Calculated effective hole mass and effective electron mass of crystals of space group P3m1

For 8 crystals of space group P3m1 I have computed the effective hole mass and effective electron mass with r2SCAN+rVV10, using VASP 6.6.1. The results are collected in the table below. The geometries come from an earlier relaxation with rev-vdW-DF2. Unlike the other columns, the mean atomic mass requires no calculation of the kind described here, since it is fixed by the formula.

| crystal | hole mass (mₑ) | mean atomic mass (u) | electron mass (mₑ) |
|---|---|---|---|
| GaB3P2N2 | 1.377 | 24.01 | 0.3 |
| GeBi3SbTe7 | 0.087 | 142.88 | 0.2 |
| WMo3Te5Se3 | 0.999 | 112.22 | 0.7 |
| Ge2Sb2Se2S3 | 0.175 | 71.43 | 0.2 |
| PtAsF | 0.402 | 96.33 | 0.7 |
| GeBi3SbSe7 | 0.201 | 114.51 | 0.2 |
| HfSnSeS3 | 0.341 | 78.73 | 0.4 |
| ZnPbSeS | 0.274 | 95.90 | 0.3 |

The largest effective hole mass in the table belongs to GaB3P2N2 and the smallest to GeBi3SbTe7. There is a tendency, though not a strict one, for the effective electron mass to increase with the effective hole mass. Consider GaB3P2N2 and PtAsF. The effective hole mass is 1.377 mₑ for GaB3P2N2 and 0.402 mₑ for PtAsF, so GaB3P2N2 has the larger effective hole mass. Its effective electron mass, however, is smaller: 0.3 mₑ, as against 0.7 mₑ. The 3 crystals that contain germanium have a mean effective hole mass of 0.154 mₑ, the others one of 0.679 mₑ.